**Summary of computed ionisation energy and band gap for films that contain aluminium**

For 9 films that contain aluminium, the ionisation energy and band gap were calculated with PBE using the unnamed plane-wave code. The results are given in the table below.

```
crystal,crystal structure,film,ionisation energy (eV),band gap (eV)
ScAl2InO6(010),P2_1/c,7.7 Å,5.87,1.6
AlP(110),zinc blende,7.7 Å,5.78,1.4
GaAlN2(11-20),P3m1,7.9 Å,5.68,2.0
Al2Ga2AsP3(010),Cm,5.9 Å,5.48,0.5
AlGaIn2P4(010),Cm,6.1 Å,5.41,0.7
AlInCu2O4(10-10),P-3m1,5.4 Å,5.00,0.6
AlGaBAs3(11-20),P3m1,9.6 Å,4.96,0.6
AlInSbAs(11-20),P3m1,19.7 Å,4.79,0.4
Al2SbP(110),–,"8 Å, Sb at the surface",4.35,0.2
```

The band gap tended to be larger where the ionisation energy was higher, with some exceptions. For Al2Ga2AsP3(010) and AlInCu2O4(10-10), the relation was reversed: Al2Ga2AsP3(010) had the higher ionisation energy (5.48 eV, compared with 5.00 eV), yet its band gap (0.5 eV) was smaller than that of AlInCu2O4(10-10) (0.6 eV).